### Calculated band gaps for crystals of space group R-3

I ran PBE calculations in Quantum ESPRESSO 7.5 on 8 crystals of space group R-3, and the table below collects their band gaps. All calculations start from structures relaxed with PBEsol. The mean atomic mass is not a calculated result. It follows directly from the formula.

| crystal | mean atomic mass (u) | band gap (eV) |
|---|---|---|
| PdPt3Se8 | 110.3 | 0.0 |
| La2SnPbO6 | 70.0 | 2.4 |
| ScCu3S3 | 47.4 | 1.0 |
| LiPtF6 | 39.5 | 0.0 |
| NaSbO3 | 38.5 | 2.9 |
| Sc2GaInO6 | 37.0 | 3.8 |
| RbBrF6 | 34.9 | 4.0 |
| Li8TiO6 | 13.3 | 3.5 |

As a rule, the mean atomic mass is lower where the band gap is larger, with some exceptions. I note an exception in La2SnPbO6 and LiPtF6. The band gap is 2.4 eV for La2SnPbO6 and 0.0 eV for LiPtF6, and the mean atomic mass is 70.0 u and 39.5 u, so the mean atomic mass of La2SnPbO6 is higher. The crystals that contain oxygen, 4 in number, average 3.1 eV in band gap, while the rest average 1.2 eV.

As is usual for PBE, the calculated band gaps are likely smaller than measured values.